The following table reports calculated band gap, density of states near the Fermi level, mean nearest-neighbour distance and surface energy for 10 films that contain lithium. The calculations were made with PBEsol, and the unnamed code was used throughout.

\begin{tabular}{lrrrrrr}
\hline
crystal & crystal structure & film & band gap (eV) & DOS within 0.2 eV of the Fermi level (states/eV per atom) & mean nearest-neighbour distance (Å) & surface energy (J/m²) \\
\hline
LiAuAsCl(010) & Pmmn & 9.5 Å & 0.0 & 0.2 & 2.45 & 0.477 \\
Li4MgHg2Ge(11-20) & R3m & 11.4 Å & 0.0 & 0.3 & 2.70 & 0.714 \\
Li4InAg2Bi(11-20) & R3m & 7.0 Å & 0.0 & 0.3 & 2.70 & 0.692 \\
Li2Ga(010) & Cmcm & 18.7 Å & 0.0 & 0.4 & 2.66 & 1.308 \\
LiTiO2(11-20) & R-3m & 8.6 Å & 0.0 & 0.4 & 1.96 & 1.720 \\
LiGaAu(110) & half-Heusler & 10.6 Å & 0.0 & 0.4 & 2.55 & 0.711 \\
LiTi2O4(010) & Imm2 & 4.0 Å & 0.0 & 0.5 & 1.89 & 0.656 \\
LiNiSO(11-20) & P3m1 & 7.5 Å & 0.0 & 0.6 & 1.93 & 1.140 \\
LiIn2Ru(110) & Heusler & 4.5 Å & 0.0 & 0.6 & 2.71 & 1.038 \\
CaLi2(10-10) & P6\_3/mmc & 5.3 Å & 0.0 & 0.8 & 3.13 & 0.539 \\
\hline
\end{tabular}

Within this set of crystals, the surface energy shows no evident dependence on the mean nearest-neighbour distance. Of the crystals in the table, LiTiO2(11-20) has the highest surface energy, at 1.720 J/m², and LiAuAsCl(010) the lowest, at 0.477 J/m². Taking separately the 3 crystals that contain oxygen, one obtains a mean surface energy of 1.172 J/m². The remaining crystals give 0.783 J/m².